I ran LDA calculations in SIESTA on 7 films that contain platinum to get their density of states near the Fermi level and work function. The table gives the results. I used structures relaxed with PBE as input for these calculations.

```
crystal           crystal structure                    film  DOS within 0.2 eV of the Fermi level (states/eV per atom)  work function (eV)
Ni3Pt(001)                     C2/c                   7.3 Å                                                      1.804                5.24
Fe2Co3Pt(100)                     –  8 Å, Pt at the surface                                                      1.182                5.06
NiPtSi2(010)                 Pmn2_1                   5.4 Å                                                      0.624                5.16
Ta2Pt6Si3Ge(100)                  –  8 Å, Ta at the surface                                                      0.466                4.88
PdPtSi2(010)                 Pmc2_1                  18.2 Å                                                      0.414                4.89
Pt2SiGe(010)                 Pmc2_1                  18.3 Å                                                      0.407                4.81
Al3CuPt(11-20)                 P3m1                   8.5 Å                                                      0.292                4.66
```

In this set the work function is smallest for Al3CuPt(11-20) (4.66 eV) and largest for Ni3Pt(001) (5.24 eV). As a rule, a larger work function goes with a higher density of states near the Fermi level in this table. NiPtSi2(010) does not fit this: its work function is larger than that of Fe2Co3Pt(100) (5.16 eV against 5.06 eV), yet its density of states near the Fermi level is lower (0.624 states/eV per atom against 1.182 states/eV per atom).